**Values of net spin moments per atom in crystals of two elements**

For 15 crystals of two elements, the table reports the net spin moments per atom as calculated with rSCAN in VASP 6.6.1. The mean atomic mass does not come from the calculations. It follows from the formula.

| crystal | net moment per atom (μB) | mean atomic mass (u) |
|---|---|---|
| Gd2O3 (P-3m1) | 2.8 | 72.50 |
| FeCo (CsCl type) | 2.4 | 57.39 |
| NdO (rock salt) | 1.8 | 80.12 |
| Co3Pd (Cu3Au type) | 1.5 | 70.80 |
| VPt (CsCl type) | 1.3 | 123.01 |
| FeSb (P6/mmm) | 1.3 | 88.80 |
| LaCo5 (P6/mmm) | 1.3 | 72.26 |
| CoIr (R-3m) | 1.3 | 125.58 |
| CoPd (P4/mmm) | 1.2 | 82.68 |
| MnSi (P2_13) | 1.0 | 41.51 |
| FeW (CsCl type) | 1.0 | 119.84 |
| Co7Si4 (P-6m2) | 0.5 | 47.72 |
| NiCu (CsCl type) | 0.1 | 61.12 |
| AlCo (CsCl type) | 0.1 | 42.96 |
| Fe2Sb (P4/nmm) | 0.0 | 77.82 |

The table reveals no clear link between the mean atomic mass and the net spin moment per atom. Compare Gd2O3 and LaCo5. Their mean atomic masses almost agree, 72.50 u against 72.26 u, but their net spin moments per atom differ clearly, 2.8 μB against 1.3 μB.